Computed maximum gap near the Fermi level and maximum atomic spin moment for a set of point defects in crystals that contain selenium

The table below collects the calculated maximum gap near the Fermi level and maximum atomic spin moment of 6 point defects in crystals that contain selenium, obtained with TASK in GPAW 26.7.0. All structures had first been relaxed with r2SCAN.

```
crystal      crystal structure                      defect  max. gap near the Fermi level (eV)  max. spin moment of an atom (μB)
MnGa2Se4                   I-4                      25% Ge                                0.56                              4.41
InCuSe2                  I-42d                      25% Fe                                0.38                              3.05
GeSe2                    I-42d  Bi-doped, cell of 48 atoms                                1.53                              0.11
CdSe                  wurtzite  Pd-doped, cell of 36 atoms                                0.95                              0.93
Cu2ZnSnSe4               I-42m  Mo-doped, cell of 40 atoms                                0.52                              1.95
Zn5Cd2Se2S5                R3m  Sb-doped, cell of 42 atoms                                1.50                              0.26
```

A larger maximum atomic spin moment is, for the most part, accompanied by a smaller maximum gap near the Fermi level. Against this tendency, MnGa2Se4 with 25% Ge has a larger maximum atomic spin moment than InCuSe2 with 25% Fe (4.41 μB against 3.05 μB) but a larger maximum gap near the Fermi level (0.56 eV against 0.38 eV). Between InCuSe2 with 25% Fe and Bi-doped GeSe2 lies the full spread in maximum gap near the Fermi level, from 0.38 eV to 1.53 eV.